Below are 14 crystals that contain zinc with their band gap and effective electron mass, each calculated in VASP 6.6.1 using PBEsol.

```
crystal         structure  band gap (eV)  electron mass (mₑ)
MgZnSi2O6            I222          3.930               0.486
ZnSnBi2O6              R3          3.018               1.070
ZnSiO3               Amm2          2.836               0.412
ScZnGaO4             Imma          2.642               0.284
Zn3Sb2S2Cl8          C2/m          2.545               0.719
Zn3CdSe2S2             Pm          1.270               0.117
Zn4SnS6                Cc          1.180               0.258
ZnCd3SeS3              Pm          1.092               0.111
ZnCd2Sn3O6             Cm          1.007               0.186
MgZnCd3Te5            R3m          0.841               0.083
LiZnSb       half-Heusler          0.758               0.058
ZnSe               P6_422          0.633               0.068
ZnCd3Se2S2            R3m          0.527               0.081
MgZn2Cd2O5             Cm          0.431               0.111
```

Of all entries, LiZnSb shows the smallest effective electron mass, 0.058 mₑ, and ZnSnBi2O6 the largest effective electron mass, 1.070 mₑ. As a rule, where the effective electron mass is larger, the band gap is larger too. Compare MgZn2Cd2O5 with LiZnSb: the effective electron mass of MgZn2Cd2O5 is larger at 0.111 mₑ (against 0.058 mₑ), but its band gap of 0.431 eV is smaller than the 0.758 eV of LiZnSb. Compare also Zn3Sb2S2Cl8 with ZnSiO3: the larger effective electron mass belongs to Zn3Sb2S2Cl8 at 0.719 mₑ, against 0.412 mₑ for ZnSiO3, yet Zn3Sb2S2Cl8 has the smaller band gap, 2.545 eV against 2.836 eV. Averaged over the 6 crystals that contain cadmium, the effective electron mass is 0.115 mₑ. The others average 0.419 mₑ. With PBEsol, calculated band gaps tend to fall below measured values. The calculations say nothing about whether all these crystals can be made, and some of them are known only on paper.